The table below lists 9 crystals that contain gallium with their Debye temperature, volume per atom, minimum direct gap and entropy at 298 K. All of these values come from PBEsol calculations run in VASP 6.6.1.

| crystal | structure | elastic Debye temperature (K) | volume per atom (Å³) | minimum direct gap (eV) | entropy at 298 K (J/(K·mol of atoms)) |
|---|---|---|---|---|---|
| Ga2O3 | R-3c | 600.81 | 9.7 | 2.9 | 16.8 |
| AlGa3P4 | R3m | 451.87 | 20.2 | 1.7 | 24.8 |
| AlGa2InP4 | I-42m | 402.78 | 21.4 | 1.5 | 26.8 |
| Ga3AsP2 | Imm2 | 395.19 | 20.9 | 1.3 | 28.5 |
| SrGaSiH | P3m1 | 406.10 | 18.1 | 1.1 | 25.3 |
| CaGaSnH | P3m1 | 318.17 | 19.6 | 0.9 | 30.5 |
| Ga2SbP | I-42d | 325.49 | 23.9 | 0.8 | 32.7 |
| SrGaSnH | P3m1 | 296.38 | 21.3 | 0.6 | 31.7 |
| Sc2GaN3 | I4/mmm | 787.18 | 10.7 | 0.4 | 18.7 |

Of all the crystals here, Ga2SbP has the highest entropy at 298 K, at 32.7 J/(K·mol of atoms), and Ga2O3 has the lowest, at 16.8 J/(K·mol of atoms). If you sort by entropy at 298 K, the Debye temperature tends to drop as you go along. It is a tendency, not a strict rule. One pair that breaks the pattern is Ga2SbP and CaGaSnH. The entropy at 298 K of Ga2SbP is 32.7 J/(K·mol of atoms) and that of CaGaSnH is 30.5 J/(K·mol of atoms), yet the Debye temperature of Ga2SbP, 325.49 K, is higher than the 318.17 K of CaGaSnH.